## On the density and minimum optical phonon frequency of crystals of space group R3m

Calculations with PBE+D3(BJ) in VASP yield the density and minimum optical phonon frequency of 9 crystals of space group R3m, which the table collects.

\begin{tabular}{lrr}
\hline
crystal & density (g/cm³) & min. optical phonon at Γ (cm⁻¹) \\
\hline
PtSO & 8.00 & 354.70 \\
AlBPN & 3.02 & 198.09 \\
GaBPN & 4.44 & 171.74 \\
InBPN & 5.14 & 140.18 \\
TaTeS & 8.59 & 126.31 \\
HfSeS & 7.03 & 95.76 \\
AlGaSbAs & 4.73 & 52.14 \\
BiSbSe3 & 6.94 & 48.81 \\
GaTe & 5.50 & 44.48 \\
\hline
\end{tabular}

- With 8.59 g/cm³, TaTeS has the highest density of all, while the density of AlBPN, 3.02 g/cm³, is the lowest in the table.
- No tendency connects the density with the minimum optical phonon frequency among these crystals.
- Taking the 3 crystals that contain sulfur as a group, their mean density is 7.87 g/cm³, against 4.96 g/cm³ for all others.
- The series AlBPN 3.02 g/cm³, GaBPN 4.44 g/cm³, InBPN 5.14 g/cm³ replaces one element by the next one down its group, and each replacement raises the density.